The workflow computed density, volume per atom and formation energy for 15 crystals that contain arsenic. It used PBE as the method and CP2K as the program. The results are collected in the following table. The chemical formula alone gives the mean atomic mass. It is listed for reference, not as a calculated result.

```
crystal              density (g/cm³)  mean atomic mass (u)  volume per atom (Å³)  formation energy (eV/atom)
MgSiAs2 (R-3m)                 4.297                    51                  19.5                       -0.10
Ga3AsP2 (Imm2)                 4.363                    58                  22.0                       -0.42
Ga4Sb3As (P-43m)               5.202                    90                  28.7                       -0.20
Al2Ga2AsN3 (R3m)               4.748                    39                  13.6                       -0.53
AlAsO4 (I-4)                   2.764                    28                  16.6                       -1.85
CdAs2 (Pna2_1)                 5.024                    87                  28.9                       -0.09
Ga2B2Sb2AsP (Pm)               5.134                    64                  20.6                        0.17
Ga7As3P4 (R3m)                 4.460                    60                  22.2                       -0.41
Al3Sb2As (P3m1)                3.935                    67                  28.1                       -0.26
Cd2AsCl (P3m1)                 4.412                    84                  31.5                       -0.44
Al4SbAs3 (Cm)                  3.737                    57                  25.2                       -0.41
Sr4NbAsO8 (C2/m)               4.965                    46                  15.4                       -2.49
Al2In2Sb2AsP (Pmm2)            4.530                    79                  29.0                       -0.22
Ga4SbAsP2 (R3m)                4.657                    67                  24.0                       -0.30
In12BiSb2As3P6 (P1)            5.144                    93                  30.1                       -0.18
```

Of all crystals in the table, Cd2AsCl has the largest volume per atom, with 31.5 Å³. Al2Ga2AsN3 has the smallest, with 13.6 Å³. As a rule, the mean atomic mass is higher in crystals whose volume per atom is larger. Al4SbAs3 and Ga2B2Sb2AsP are an example of an exception. Although the volume per atom of Al4SbAs3 is larger, at 25.2 Å³ against 20.6 Å³, its mean atomic mass is lower, at 57 u against 64 u.